The values of phonon-limited resistivity at 300 K, density of states near the Fermi level and density shown here for 15 crystals that contain ruthenium were obtained from calculations with r2SCAN, run in the unnamed code.

| crystal | structure | resistivity from phonons at 300 K (μΩ cm) | DOS within 0.2 eV of the Fermi level (states/eV per atom) | density (g/cm³) |
|---|---|---|---|---|
| CuRu3 | P4/mmm | 20.91 | 1.2 | 11.589 |
| Ti5Ru3 | P4/mmm | 19.97 | 0.7 | 7.535 |
| AlRu7 | Fm-3m | 19.48 | 1.1 | 11.212 |
| LaRu2Ge2 | I4/mmm | 19.43 | 0.4 | 8.582 |
| V5Ru | Cmmm | 15.56 | 1.0 | 7.480 |
| Cu2Ru | CdI2 type | 13.93 | 0.8 | 10.211 |
| IrRuO4 | Cmmm | 13.08 | 0.4 | 9.417 |
| Al3NiCuRu | P4mm | 12.68 | 0.4 | 6.628 |
| Al3NiPtRu | P4mm | 11.04 | 0.3 | 9.185 |
| Nb3Ru | Fm-3m | 9.60 | 0.6 | 9.479 |
| Al3NiRhRu | P4mm | 8.33 | 0.3 | 7.442 |
| ZrRu | CsCl type | 6.21 | 0.3 | 9.218 |
| HfRu | CsCl type | 5.52 | 0.2 | 13.757 |
| TiRu | CsCl type | 5.33 | 0.2 | 8.576 |
| Al2RhRu | Heusler | 2.71 | 0.3 | 8.128 |

In phonon-limited resistivity at 300 K, the table spans from Al2RhRu, at 2.71 μΩ cm, up to CuRu3, at 20.91 μΩ cm. As a rule, though not without exceptions, the density of states near the Fermi level is higher for crystals whose phonon-limited resistivity at 300 K is higher. The tendency does not hold for Ti5Ru3 and V5Ru. Although the phonon-limited resistivity at 300 K of Ti5Ru3 is higher (19.97 μΩ cm compared with 15.56 μΩ cm), its density of states near the Fermi level of 0.7 states/eV per atom is lower than the 1.0 states/eV per atom of V5Ru. Within the series TiRu 5.33 μΩ cm, ZrRu 6.21 μΩ cm, HfRu 5.52 μΩ cm, where one element is replaced by the next one down its group, the phonon-limited resistivity at 300 K follows no steady direction. With phonon-limited resistivities at 300 K of 19.48 μΩ cm and 19.43 μΩ cm, AlRu7 and LaRu2Ge2 are almost alike in this respect, but the density of states near the Fermi level is 1.1 states/eV per atom for AlRu7 and 0.4 states/eV per atom for LaRu2Ge2.